# Calculated Grüneisen parameter, bulk modulus and lattice parameter a of crystals of the CsCl type

Listed below are 15 crystals of the CsCl type, each with its Grüneisen parameter, bulk modulus and lattice parameter a, all calculated with PET-OMAD-S as implemented in UPET.

```
crystal  Grüneisen parameter at 300 K  bulk modulus (GPa)  a (Å)
TaW                               2.0              232.34  3.209
LuMg                              1.3               47.24  3.663
ScPt                              2.7              137.21  3.259
WMo                               1.8              279.02  3.141
RbCl                              2.3               19.75  3.887
CsCl                              2.3               18.02  4.063
ScRu                              1.6              141.10  3.164
InNi                              2.8              125.73  3.101
CaCd                              1.4               36.19  3.767
YIr                               1.7              134.08  3.383
OsSi                              2.4              286.30  2.934
BePd                              1.9              174.46  2.798
LiPd                              1.7               82.21  2.939
YHg                               2.0               67.12  3.664
LuRu                              1.8              131.43  3.287
```

In general, the bulk modulus decreases as the lattice parameter a increases, although the correspondence is not strict. TaW departs from this trend. Its lattice parameter a is larger than that of LiPd (3.209 Å against 2.939 Å), yet its bulk modulus is higher (232.34 GPa against 82.21 GPa). With a lattice parameter a of 3.141 Å, WMo closely matches ScRu (3.164 Å), but the bulk modulus of WMo, 279.02 GPa, is clearly distinct from the 141.10 GPa of ScRu.